Calculated ionisation energy, electron affinity and minimum direct gap for films with (100) faces

For 12 films with (100) faces, the ionisation energy, electron affinity and minimum direct gap were calculated with HSE06 in VASP and are given in the table. The crystal structures were relaxed with PBEsol before these calculations.

| crystal | crystal structure | film | ionisation energy (eV) | electron affinity (eV) | minimum direct gap (eV) |
|---|---|---|---|---|---|
| SiO2(100) | Pna2_1 | 10.2 Å | 8.004 | 4.018 | 3.99 |
| SnO2(100) | rutile | 4.8 Å | 9.213 | 5.922 | 3.46 |
| RbLiSe(100) | P4/nmm | 16.0 Å | 4.540 | 1.573 | 3.03 |
| MgZnO2(100) | Pmmn | 9.0 Å | 5.869 | 3.451 | 2.42 |
| Al5Sb3As2(100) | I-4m2 | 8.5 Å | 5.344 | 3.995 | 1.71 |
| KAgTe(100) | P4/nmm | 14.2 Å | 4.005 | 2.377 | 1.63 |
| In3As2P(100) | Imm2 | 6.4 Å | 5.379 | 4.301 | 1.53 |
| CdPbS2(100) | Pmn2_1 | 5.8 Å | 5.375 | 3.979 | 1.45 |
| GePbSeS(100) | Pmn2_1 | 8.0 Å | 5.035 | 3.618 | 1.42 |
| Ga3Sb2As(100) | I-4m2 | 8.5 Å | 4.948 | 3.810 | 1.14 |
| Al4GaAs5(100) | I-4 | 13.5 Å | 5.296 | 4.204 | 1.14 |
| KMgBi(100) | – | 7 Å, K at the surface | 3.899 | 3.067 | 0.83 |

The electron affinity mostly increases along with the ionisation energy. An exception is MgZnO2(100): its ionisation energy is higher than that of Al4GaAs5(100) (5.869 eV against 5.296 eV), yet its electron affinity is smaller (3.451 eV against 4.204 eV). A further exception is found for SiO2(100) and In3As2P(100): the ionisation energy of SiO2(100) is higher (8.004 eV against 5.379 eV), yet its electron affinity is smaller than that of In3As2P(100) (4.018 eV against 4.301 eV). SnO2(100) has the largest electron affinity of the table, 5.922 eV, and RbLiSe(100) the smallest, 1.573 eV.